Calculations with PET-OMat-S in UPET supplied the elastic constant C11 and Young's modulus for the 11 crystals that contain carbon listed here.

| crystal | structure | C11 (GPa) | Young's modulus (GPa) |
|---|---|---|---|
| Ta2Mo4CN5 | P3m1 | 507.8 | 491.69 |
| Nb5CN4 | I4/m | 490.3 | 309.63 |
| ZrHf2C2N | P3m1 | 459.9 | 406.70 |
| WSi4C5 | R3m | 415.9 | 327.00 |
| Nb2Cr2CN | P4mm | 405.4 | 345.64 |
| WMoSiC | P3m1 | 390.2 | 354.78 |
| TiVC | P3m1 | 363.8 | 161.09 |
| CrFeCN | P3m1 | 275.1 | 81.40 |
| VInC2 | P6_3mc | 214.1 | 112.00 |
| Si8GeC | R3m | 158.4 | 140.95 |
| Si4Ge4SnC | R3m | 109.2 | 92.42 |

The spread in Young's modulus is bounded by CrFeCN, at 81.40 GPa, and Ta2Mo4CN5, at 491.69 GPa. A higher Young's modulus usually goes along with a higher elastic constant C11, although the pattern is not strict. The trend fails for WMoSiC against Nb5CN4: WMoSiC leads in Young's modulus (354.78 GPa against 309.63 GPa), but its elastic constant C11 is lower (390.2 GPa against 490.3 GPa). Separating out the 5 crystals that contain nitrogen gives an average Young's modulus of 327.01 GPa for this group and 198.04 GPa for all others.